Computed formation energy and mean nearest-neighbour distance for crystals that contain silicon

This table lists the formation energy and mean nearest-neighbour distance of 10 crystals that contain silicon, calculated with PW91 in Quantum ESPRESSO 7.5. Unlike the other columns, the mean atomic mass is simply worked out from each formula.

```
crystal   structure  formation energy (eV/atom)  mean nearest-neighbour distance (Å)  mean atomic mass (u)
SiC          P6_3mc                     -0.2832                               1.8940                 20.05
SiC             R3m                     -0.2832                               1.8944                 20.05
LiRh2Si2     P4/mbm                     -0.7390                               2.5091                 53.79
LaIrSi3        I4mm                     -0.8345                               2.5514                 83.08
Al2Ru3Si      P-3m1                     -0.6764                               2.5522                 64.21
TiMoSi2        Pmmm                     -0.3166                               2.5673                 50.00
LiHg2Si2     P4/mbm                      0.2074                               2.6009                 92.86
Mo2Si3Ge       Amm2                     -0.3402                               2.6175                 58.13
W2Si3Ge        Amm2                     -0.1697                               2.6271                 87.43
Ta2Si3Ge       Amm2                     -0.2892                               2.7121                 86.46
```

In most cases, the crystals with a larger mean nearest-neighbour distance also show a higher mean atomic mass. Compare TiMoSi2 with LaIrSi3. Although the mean nearest-neighbour distance of TiMoSi2 is larger (2.5673 Å against 2.5514 Å), its mean atomic mass is lower, at 50.00 u against 83.08 u. The same happens with Ta2Si3Ge and LiHg2Si2: Ta2Si3Ge has the larger mean nearest-neighbour distance, 2.7121 Å versus 2.6009 Å, while its mean atomic mass is lower, 86.46 u versus 92.86 u. Mo2Si3Ge and W2Si3Ge nearly match in mean nearest-neighbour distance (2.6175 Å and 2.6271 Å), while their values of mean atomic mass, 58.13 u and 87.43 u, are clearly apart. The mean nearest-neighbour distance ranges from 1.8940 Å for SiC (P6_3mc) up to 2.7121 Å for Ta2Si3Ge.